For 11 point defects in crystals that contain magnesium, the maximum atomic spin moment and maximum gap near the Fermi level given here were computed at the revTPSS level using VASP. The geometries were taken from an earlier relaxation performed with r2SCAN.

```
crystal,crystal structure,defect,max. spin moment of an atom (μB),max. gap near the Fermi level (eV)
MgNiO2,R-3m,"H interstitial, cell of 29 atoms",1.58,0.6
MgZn2O3,R3,"Zn vacancy (site 2 of 2), cell of 23 atoms",0.32,1.7
Mg2SiGeN4,I-4,"Si vacancy, cell of 39 atoms",0.55,1.8
MgO2,Pa-3,"Mg vacancy, cell of 23 atoms",0.17,3.7
MgH2,Pbcn,"H vacancy, cell of 23 atoms",0.04,2.2
MgZnSn4O10,Amm2,5% N,0.53,1.1
MgZnO2,Pm,"Cu-doped, cell of 24 atoms",0.62,0.7
Mg3TeSeS,Imm2,"As-doped, cell of 30 atoms",0.32,1.6
Mg2SeS,P-4m2,"Sb-doped, cell of 32 atoms",0.27,1.6
MgGeN2,R-3m,"Ag-doped, cell of 28 atoms",0.25,1.5
MgTe,wurtzite,"As-doped, cell of 36 atoms",0.22,2.6
```

- Taken as a whole, the entries with a larger maximum gap near the Fermi level show a smaller maximum atomic spin moment in most cases.
- A case that does not fit is the comparison of the Si vacancy in Mg2SiGeN4 (maximum gap near the Fermi level 1.8 eV, maximum atomic spin moment 0.55 μB) with Ag-doped MgGeN2 (maximum gap near the Fermi level 1.5 eV, maximum atomic spin moment 0.25 μB), where the larger maximum gap near the Fermi level is accompanied by a larger maximum atomic spin moment.
- The largest maximum gap near the Fermi level in the table belongs to the Mg vacancy in MgO2 (3.7 eV), and the smallest to the H interstitial in MgNiO2 (0.6 eV).